## Crystals that contain barium: minimum direct gap and formation energy

We report here the minimum direct gap and formation energy of 14 crystals that contain barium, as calculated at the rSCAN level in VASP.

| crystal | structure | minimum direct gap (eV) | formation energy (eV/atom) |
|---|---|---|---|
| BaSrHf2O6 | Fm-3m | 4.26 | -3.74 |
| Ba2ZrSnO6 | Fm-3m | 4.82 | -3.11 |
| BaTi2PbO6 | P4/mmm | 2.25 | -3.01 |
| BaSe | rock salt | 2.56 | -2.36 |
| BaSrTi2O6 | R3m | 2.41 | -3.46 |
| Ba4SrO5 | I4/m | 2.50 | -2.83 |
| BaSrZr2O6 | R3m | 3.80 | -3.63 |
| Ba2PCl | R-3m | 1.42 | -1.94 |
| BaZrGa2O6 | P4/mmm | 2.57 | -2.51 |
| BaSrZr2O6 | Fm-3m | 3.78 | -3.63 |
| Ba2AsCl | R-3m | 1.36 | -1.98 |
| BaTe | rock salt | 2.30 | -2.09 |
| Ba2NCl | R-3m | 1.24 | -1.59 |
| BaSrHf2O6 | Amm2 | 4.53 | -3.75 |

Broadly speaking, the formation energy and the minimum direct gap move in opposite directions: where the former is higher, the latter is usually smaller. The comparison of BaSe with BaTi2PbO6 runs counter to this trend. Although BaSe has the higher formation energy of the two (-2.36 eV/atom against -3.01 eV/atom), its minimum direct gap is larger (2.56 eV against 2.25 eV).

Another departure from the tendency concerns BaZrGa2O6 and BaSrTi2O6, with formation energy values of -2.51 eV/atom and -3.46 eV/atom and minimum direct gap values of 2.57 eV and 2.41 eV, respectively, so that the higher formation energy is here accompanied by the larger minimum direct gap. In the series Ba2NCl -1.59 eV/atom, Ba2PCl -1.94 eV/atom, Ba2AsCl -1.98 eV/atom, in which a single element is replaced by the next one down its group, the formation energy decreases at each step.